Here the calculated mean nearest-neighbour distance and band gap are shown for 12 crystals that contain hafnium. The values come from r2SCAN+rVV10 calculations carried out in the unnamed code. The mean atomic mass in the table is not a result of the calculations. It follows directly from the chemical formula.

| crystal | structure | mean nearest-neighbour distance (Å) | band gap (eV) | mean atomic mass (u) |
|---|---|---|---|---|
| HfTi2GeSe8 | Pmm2 | 2.51 | 0.00 | 81.55 |
| HfCo3 | R-3m | 2.49 | 0.00 | 88.82 |
| Sr2HfNbO6 | P4/mmm | 2.19 | 0.00 | 54.26 |
| HfNiGe | P6_3mc | 2.48 | 0.00 | 103.27 |
| HfPt | CsCl type | 2.86 | 0.00 | 186.79 |
| HfSe3 | P2_1/m | 2.53 | 0.52 | 103.85 |
| ZrHfSe4 | C2/m | 2.67 | 0.67 | 97.60 |
| HfVSn2O8 | Immm | 1.99 | 0.70 | 49.57 |
| HfCdN2 | I4_1/amd | 2.21 | 1.02 | 79.73 |
| Ba2HfTiO6 | P4/mmm | 2.17 | 2.24 | 59.70 |
| Sr2HfTiO6 | P4/mmm | 2.14 | 2.92 | 49.76 |
| HfSi2GeO8 | Pmm2 | 1.79 | 3.88 | 36.27 |

Across most of the table, the crystals with a larger mean nearest-neighbour distance are the ones with a smaller band gap. This does not hold for ZrHfSe4 and Sr2HfNbO6. Although ZrHfSe4 has the larger mean nearest-neighbour distance of the two (2.67 Å against 2.19 Å), its band gap is larger, at 0.67 eV against 0.00 eV.

A similar mean nearest-neighbour distance does not mean a similar band gap here. The mean nearest-neighbour distance is 2.19 Å for Sr2HfNbO6 and 2.17 Å for Ba2HfTiO6, while the band gap is 0.00 eV and 2.24 eV. Among the crystals, 5 contain oxygen. Their mean band gap is 1.95 eV, compared with 0.32 eV for the remaining ones.